Ionisation energy, band gap and electron affinity of films with (010) faces

Computed with RPBE (VASP): ionisation energy, band gap and electron affinity for 10 films with (010) faces. The crystal structures used here were relaxed with PBEsol first.

```
crystal	crystal structure	film	ionisation energy (eV)	band gap (eV)	electron affinity (eV)
HfO2(010)	P2_1/c	7.8 Å	3.6	1.740	1.8
TaAlO4(010)	C2/c	15.0 Å	6.8	3.133	3.7
SiGe(010)	Imm2	12.9 Å, H-capped	4.3	0.557	3.8
Pb6SeS5(010)	C2/m	12.6 Å	4.3	1.078	3.3
PbF2(010)	Pnma	3.9 Å	6.7	4.561	2.1
CaH2(010)	Pnma	3.5 Å	5.0	3.479	1.5
YTaO4(010)	P2_1/c	7.4 Å	7.3	3.610	3.7
Ge2SeS(010)	Cm	9.6 Å	4.5	0.600	3.9
Ta2O5(010)	Cmmm	13.0 Å	5.4	0.995	4.4
PtI2(010)	P2_1/c	12.8 Å	5.4	0.498	4.9
```

The largest electron affinity belongs to PtI2(010) (4.9 eV) and the smallest to CaH2(010) (1.5 eV). A larger band gap usually goes with a smaller electron affinity. An exception: YTaO4(010) has a larger band gap than HfO2(010) (3.610 eV, 1.740 eV), and still its electron affinity is larger (3.7 eV, 1.8 eV).